For 8 crystals of space group P4/mmm we calculated the Young's modulus, elastic constant C11 and volume per atom with PBEsol in Quantum ESPRESSO, and the table collects the results.

| crystal | Young's modulus (GPa) | C11 (GPa) | volume per atom (Å³) |
|---|---|---|---|
| TiTaCN | 522.0 | 579.82 | 10.166 |
| ZrNbCN | 460.9 | 546.31 | 11.503 |
| HfGeN2 | 224.2 | 349.56 | 11.484 |
| YGaN2 | 266.1 | 330.24 | 12.426 |
| TiAl2Co | 226.8 | 256.52 | 13.453 |
| NaCdO2 | 112.8 | 149.04 | 12.085 |
| GeSnSe2 | 95.3 | 109.42 | 23.990 |
| BaSrH4 | 52.2 | 60.66 | 18.248 |

As a rough pattern, crystals with a higher elastic constant C11 tend to have a smaller volume per atom, though not every pair follows it. ZrNbCN and HfGeN2 go against the trend. ZrNbCN has the higher elastic constant C11 of the two (546.31 GPa versus 349.56 GPa), but its volume per atom of 11.503 Å³ is larger than the 11.484 Å³ we get for HfGeN2. A quick split helps here: the 4 crystals that contain nitrogen come to 11.395 Å³ in mean volume per atom, the others to 16.944 Å³. If you scan the volume per atom column, the top value belongs to GeSnSe2 with 23.990 Å³ and the bottom value to TiTaCN with 10.166 Å³.